## Point defects in crystals that contain zinc compared by maximum gap near the Fermi level and maximum atomic spin moment

For 12 point defects in crystals that contain zinc, the maximum gap near the Fermi level and maximum atomic spin moment shown below come from calculations with PBE+D3, run in SIESTA 5.4.2. These values rest on structures that had already been relaxed with a different method, PBE.

| crystal | crystal structure | defect | max. gap near the Fermi level (eV) | max. spin moment of an atom (μB) |
|---|---|---|---|---|
| Zn3Ga2O6 | R3m | 16.7% N | 0.4 | 0.8 |
| MgZnO2 | P3m1 | 8.33% N, +0.8% biaxial strain in the (0001) plane | 1.5 | 0.7 |
| Mg5ZnO6 | C2/m | 8.33% N | 2.6 | 0.5 |
| Mg2Zn2CdO5 | R3m | Mg vacancy (site 1 of 2), cell of 29 atoms | 0.7 | 0.5 |
| LiZnN | half-Heusler | N interstitial, cell of 49 atoms | 0.4 | 0.4 |
| Mg2Zn3O5 | R3m | Zn vacancy (site 1 of 3), cell of 29 atoms | 1.4 | 0.4 |
| Mg2Zn5O7 | R3m | Zn vacancy (site 3 of 5), cell of 41 atoms | 1.2 | 0.4 |
| Zn2SiO4 | I-42d | Ag-doped, cell of 28 atoms | 2.0 | 0.4 |
| ZnCdO2 | P3m1 | Cd vacancy, cell of 35 atoms | 0.2 | 0.3 |
| ZnAl6SnN8 | Pm | O-doped, cell of 32 atoms | 1.1 | 0.3 |
| MgZnCdO3 | P3m1 | Cd vacancy, cell of 23 atoms | 1.3 | 0.3 |
| ZnGa2S4 | I-4 | Pb-doped, cell of 35 atoms | 1.3 | 0.2 |

Set side by side, the maximum atomic spin moments and maximum gaps near the Fermi level in the table do not follow each other in any obvious way. Looking at maximum gap near the Fermi level alone, Mg5ZnO6 with 8.33% N leads with 2.6 eV, and the Cd vacancy in ZnCdO2 trails with 0.2 eV.